Each row is one of 6 crystals that contain oxygen. The columns give volume per atom, elastic constant C12 and density. Every value was calculated with revPBE, using the unnamed code.

\begin{tabular}{lrrrr}
\hline
crystal & structure & volume per atom (Å³) & C12 (GPa) & density (g/cm³) \\
\hline
TaAlPb2O6 & Fm-3m & 12.62 & 123 & 9.45 \\
AlBiO3 & cubic perovskite & 11.11 & 122 & 8.49 \\
AlSbO3 & cubic perovskite & 10.80 & 120 & 6.05 \\
AlRuO3 & cubic perovskite & 10.39 & 114 & 5.62 \\
BaBe3O4 & P-62c & 11.24 & 84 & 4.22 \\
ScAlO3 & cubic perovskite & 9.86 & 105 & 4.04 \\
\hline
\end{tabular}

For elastic constant C12, TaAlPb2O6 leads with 123 GPa. BaBe3O4 comes last with 84 GPa. Sorting by elastic constant C12 roughly sorts by density too. The crystals with a higher elastic constant C12 mostly show a higher density. The trend fails for ScAlO3 and BaBe3O4. By elastic constant C12, ScAlO3 is ahead: 105 GPa against 84 GPa. By density, the result is lower for ScAlO3: 4.04 g/cm³ against 4.22 g/cm³.

revPBE tends to give slightly larger volumes than measured. The densities are correspondingly slightly too low.